# Calculated density, volume per atom and formation energy for crystals of space group Pmm2

Below are the density, volume per atom and formation energy of 17 crystals of space group Pmm2, each calculated with r2SCAN using GPAW 26.7.0. Caveat: calculations of this kind say nothing about whether all of these crystals can be made, and some have only been described on paper.

```
crystal,density (g/cm³),volume per atom (Å³),formation energy (eV/atom)
Ga4SbAs3,5.35,24.264,-0.38
Si11Ge,2.59,20.423,0.01
TiMoSi2,5.71,14.540,-0.36
AlIn5As2P4,4.74,25.559,-0.43
MgCuPI,3.93,25.939,-0.38
GaCu6Sb,8.88,13.382,0.00
TaCd2SbAs4,6.09,28.191,-0.03
AlGaIn2Sb4,5.29,31.911,-0.24
NiCu2Ag3Sn2,9.52,16.283,0.10
TaNbN2,11.60,10.806,-1.34
TlCuSeS,6.56,23.990,-0.32
CuRu3,11.52,13.215,0.23
Cu12Sn3Sb,9.05,14.222,0.04
Ta2WMoP4,10.50,15.134,-0.77
IrRu3,15.00,13.711,-0.05
SnPb3Se2S2,7.19,27.801,-0.59
TiWC2,10.00,10.619,-0.17
```

Of all entries, AlGaIn2Sb4 shows the largest volume per atom, 31.911 Å³. At the other end is TiWC2, with 10.619 Å³. On the whole, a higher density mostly comes with a smaller volume per atom here. TaCd2SbAs4 and Si11Ge do not fit the tendency. With 6.09 g/cm³ against 2.59 g/cm³, TaCd2SbAs4 has the higher density, while its volume per atom of 28.191 Å³ is larger than the 20.423 Å³ of Si11Ge. I find TaCd2SbAs4 denser than Si11Ge even though its atoms take up more room. Its atoms are heavier on average (103.4 u versus 31.8 u), and since density is mass per volume, that is what makes the difference. Mean volume per atom: 26.005 Å³ for the 3 crystals that contain arsenic, 17.998 Å³ for all others.